# Computed density of states near the Fermi level and Fermi velocity of selected crystals that contain tin

The following table summarises density of states near the Fermi level and Fermi velocity for 6 crystals that contain tin. The values were computed in GPAW at the r2SCAN level. Relaxation of the structures had been carried out beforehand with rev-vdW-DF2. Mean atomic masses were determined from the formulae and are not outputs of the calculations.

| crystal | structure | DOS within 0.2 eV of the Fermi level (states/eV per atom) | mean atomic mass (u) | mean Fermi velocity (×10⁵ m/s) |
|---|---|---|---|---|
| NbSiSnC | Pmm2 | 0.6 | 63 | 3.398 |
| VGeSnC | P3m1 | 0.5 | 64 | 6.144 |
| TaGeSnC | P3m1 | 0.5 | 96 | 6.583 |
| CdSnBiSb | Pmm2 | 0.4 | 140 | 7.075 |
| SiSnPbC | Pmm2 | 0.2 | 92 | 9.495 |
| HgSnS2 | P4mm | 0.2 | 96 | 8.875 |

The density of states near the Fermi level and the Fermi velocity tend to move in opposite directions, a higher density of states near the Fermi level usually being accompanied by a lower Fermi velocity. For SiSnPbC, a Fermi velocity of 9.495 ×10⁵ m/s is obtained, the highest in the table. The lowest, 3.398 ×10⁵ m/s, is obtained for NbSiSnC.